The entries of the following table give the defect formation energy and gap between filled and empty levels of 15 point defects in crystals that contain aluminium, as computed with PBEsol in Quantum ESPRESSO 7.5.

```
crystal,crystal structure,defect,defect formation energy (eV),gap between filled and empty levels (eV)
ScAlIn2O6,P-6m2,"Sc vacancy, cell of 39 atoms",13.537,0.000
YSc2Al2N5,R3m,"Sc vacancy (site 1 of 2), cell of 39 atoms",9.841,0.000
AlInO3,C2/m,"O vacancy (site 1 of 3), cell of 29 atoms",4.642,2.239
YAlIn2O6,R3,"O vacancy (site 2 of 2), cell of 39 atoms",4.600,1.766
AlGaIn2O6,Cm,"O vacancy (next to 1 Al and 2 Ga), cell of 29 atoms",4.390,1.844
Y4AlInN6,P3m1,"In-on-Y antisite (site 4 of 4), cell of 36 atoms",3.897,1.060
AlGa5PN5,R3,"N vacancy (site 3 of 3), cell of 23 atoms",3.672,0.000
ScAl3Ga4N8,Pm,"N vacancy (site 1 of 8), cell of 31 atoms",3.168,0.000
Al2AsP,R3m,"P-on-Al antisite (next to 3 As and 1 P), cell of 28 atoms",2.680,0.056
AlGa3As3P,Pm,"Ga-on-P antisite, cell of 32 atoms",2.463,0.000
Al2GaBP3N,Amm2,"B interstitial, cell of 33 atoms",2.307,0.000
AlGaInAs3,Pm,"As-on-Ga antisite (site 2 of 2), cell of 24 atoms",1.916,0.000
YSc2AlO6,Cm,"Al-on-Sc antisite (site 2 of 2), cell of 30 atoms",1.733,3.868
Al2InAsP2,Imm2,"As-on-In antisite, cell of 30 atoms",1.626,0.438
AlGa4As4P,R3m,"P-on-As antisite (site 4 of 4), cell of 30 atoms",-0.169,0.811
```

The gap between filled and empty levels and the defect formation energy do not appear to be related in any consistent way for these crystals. The 5 crystals that contain oxygen have a mean gap between filled and empty levels of 1.943 eV, while the mean for the remaining crystals is 0.237 eV. All defects considered here are neutral. Their energies are given for atoms exchanged with the pure elements.